### Computed ionisation energy, electron affinity and band gap of films that contain arsenic

The following table gives the ionisation energy, electron affinity and band gap of 12 films that contain arsenic. The values are results of PBEsol calculations carried out in CP2K 2026.2. Before these calculations, all structures were relaxed with PBE.

\begin{tabular}{lrrrrr}
\hline
crystal & crystal structure & film & ionisation energy (eV) & electron affinity (eV) & band gap (eV) \\
\hline
NaMgAs(001) & P4/nmm & 21.6 Å & 3.1 & 2.2 & 0.863 \\
Ga2InBiAs2(11-20) & P3m1 & 4.3 Å & 4.9 & 3.7 & 1.194 \\
In3SbAsN(11-20) & P3m1 & 4.2 Å & 5.2 & 3.9 & 1.255 \\
PbAs2O6(11-20) & P-31m & 7.5 Å & 7.2 & 4.4 & 2.795 \\
LuYBiAs(11-20) & R3m & 4.2 Å & 4.4 & 3.7 & 0.627 \\
SrIn2As2(11-20) & P6\_3/mmc & 8.6 Å & 3.6 & 3.5 & 0.185 \\
AlGa4As5(100) & I-4 & 13.6 Å & 4.4 & 3.6 & 0.800 \\
In2AsP(110) & I-42d & 12.9 Å & 5.0 & 4.3 & 0.679 \\
AlGa2Sb2As(100) & Imm2 & 8.6 Å & 4.7 & 4.2 & 0.422 \\
Ga3SbAsP(010) & Cm & 6.2 Å & 5.0 & 4.8 & 0.191 \\
Na2PdAs2(100) & Cmcm & 6.0 Å & 2.4 & 2.2 & 0.213 \\
Al3Ga2As3P2(100) & Imm2 & 8.0 Å & 5.4 & 4.3 & 1.155 \\
\hline
\end{tabular}

On the whole, the ionisation energy is higher where the electron affinity is larger. An exception is Ga3SbAsP(010): its electron affinity is larger than that of Al3Ga2As3P2(100) (4.8 eV against 4.3 eV), yet its ionisation energy is lower (5.0 eV against 5.4 eV).